## Computed effective hole mass, effective electron mass and mean nearest-neighbour distance of sheets that contain sulfur

Given below: effective hole mass, effective electron mass and mean nearest-neighbour distance of 8 sheets that contain sulfur. All values were calculated with PBEsol, using SIESTA.

| crystal | hole mass (mₑ) | electron mass (mₑ) | mean nearest-neighbour distance (Å) |
|---|---|---|---|
| MoS2 | 0.6 | 0.46 | 2.4017 |
| Sn3Se5S | 0.4 | 0.32 | 2.6783 |
| Pt2Te2SeS | 1.3 | 1.36 | 2.5372 |
| Bi2Te2S | 0.3 | 0.11 | 2.9135 |
| In2SeS | 5.4 | 0.21 | 2.6033 |
| Bi4TeS5 | 0.9 | 0.14 | 2.8175 |
| Hf2TiS6 | 0.2 | 0.50 | 2.4682 |
| Zr2SeS3 | 0.2 | 0.41 | 2.5700 |

Crystals with a larger effective electron mass mostly have a smaller mean nearest-neighbour distance. Counterexample: Pt2Te2SeS and MoS2. Effective electron mass: 1.36 mₑ and 0.46 mₑ. Mean nearest-neighbour distance: 2.5372 Å and 2.4017 Å. So Pt2Te2SeS has the larger effective electron mass and yet the larger mean nearest-neighbour distance. The mean nearest-neighbour distance is largest for Bi2Te2S (2.9135 Å) and smallest for MoS2 (2.4017 Å).